The table below lists the maximum atomic spin moment and density of states near the Fermi level of 12 point defects in crystals that contain cobalt, all calculated with LDA in GPAW. All geometries were relaxed with PBEsol beforehand.

```
crystal	crystal structure	defect	max. spin moment of an atom (μB)	DOS within 0.4 eV of the Fermi level (states/eV per atom)
Fe9Co7	Pm-3m	Pt-doped, cell of 32 atoms	2.579	0.95
CsCoCl3	P6_3/mmc	25% Cu	2.428	0.70
Mn2Co21B6	Fm-3m	Mn interstitial, cell of 30 atoms	2.146	1.14
Co2Pd	P-6m2	25% Au	1.870	1.09
CoNiPd	P-3m1	25% Zn	1.781	1.24
CoCu2Pt3	P3m1	16.7% Ir	1.773	0.85
Co	fcc	Pd-doped, cell of 27 atoms	1.611	1.26
Co3Cu2	P-3m1	16.7% Ru	1.577	0.91
Zn2Co3	P3m1	16.7% Al	1.575	0.86
YCo5	P6/mmm	10% Ni	1.367	1.54
CoSi	CsCl type	12.5% Pt	0.229	0.81
TaCo6W	P-6m2	16.7% Pt	0.001	0.87
```

In this table the density of states near the Fermi level and the maximum atomic spin moment do not seem to be related in any clear way. YCo5 with 10% Ni comes out with the highest density of states near the Fermi level, at 1.54 states/eV per atom, while CsCoCl3 with 25% Cu has the lowest density of states near the Fermi level, at 0.70 states/eV per atom.